In the table below, 12 crystals of the NiAs type are listed together with their mean nearest-neighbour distance and formation energy, which were calculated with WC using SIESTA. The mean atomic mass is determined by the formula alone and does not come from the calculations.

| crystal | mean nearest-neighbour distance (Å) | formation energy (eV/atom) | mean atomic mass (u) |
|---|---|---|---|
| GeTe | 3.01 | -0.05 | 100 |
| GeSn | 2.91 | 0.15 | 96 |
| MnBi | 2.85 | 0.28 | 132 |
| AuSn | 2.84 | -0.13 | 158 |
| InAu | 2.83 | -0.14 | 156 |
| ZrSi | 2.73 | -0.53 | 60 |
| SiGe | 2.63 | 0.30 | 50 |
| ZnS | 2.54 | -0.55 | 49 |
| MoP | 2.45 | -0.69 | 63 |
| BP | 2.17 | 0.63 | 21 |
| TiO | 2.13 | -2.67 | 32 |
| SiC | 2.04 | 0.48 | 20 |

Crystals with a higher mean atomic mass mostly have a larger mean nearest-neighbour distance as well. AuSn and GeTe run against this tendency. Although AuSn has the higher mean atomic mass (158 u, compared with 100 u for GeTe), its mean nearest-neighbour distance of 2.84 Å is smaller than the 3.01 Å of GeTe. Another deviation is observed for InAu relative to GeSn. The mean atomic mass of InAu is higher (156 u versus 96 u), whereas the mean nearest-neighbour distance of InAu, at 2.83 Å, is smaller than that of GeSn, at 2.91 Å. GeTe is found to have the largest mean nearest-neighbour distance in the table (3.01 Å), while SiC has the smallest (2.04 Å).